# Calculated elastic constant C12 and density of crystals of three elements

Given: the elastic constant C12 and density of 8 crystals of three elements, as calculated with PET-MAD-S 1.6 in UPET. The mean atomic mass needs no calculation of the crystal. The formula gives it.

| crystal | structure | mean atomic mass (u) | C12 (GPa) | density (g/cm³) |
|---|---|---|---|---|
| Rb3BrCl2 | P-6m2 | 67.9 | 15.14 | 2.99 |
| K2WCl6 | Fm-3m | 52.7 | 18.73 | 3.42 |
| Sc2PBr3 | P4/mmm | 60.1 | 32.20 | 3.90 |
| Sc2SnSe4 | I-4m2 | 74.9 | 38.45 | 4.92 |
| Al2SbP3 | P3m1 | 44.8 | 46.94 | 3.14 |
| Zn3Ag3Au2 | P4mm | 114.2 | 80.33 | 11.72 |
| VWO4 | I-4m2 | 49.8 | 157.57 | 8.01 |
| MoTeO6 | P4mm | 39.9 | 204.04 | 4.84 |

The elastic constant C12 ranges from 15.14 GPa for Rb3BrCl2 to 204.04 GPa for MoTeO6. Crystals with a higher elastic constant C12 mostly have a higher density. Compare Al2SbP3 and Sc2PBr3: Al2SbP3 has the higher elastic constant C12 (46.94 GPa, 32.20 GPa), but the lower density (3.14 g/cm³, 3.90 g/cm³). Likewise, MoTeO6 has a higher elastic constant C12 than Zn3Ag3Au2, 204.04 GPa compared with 80.33 GPa, and still its density is lower, 4.84 g/cm³ compared with 11.72 g/cm³.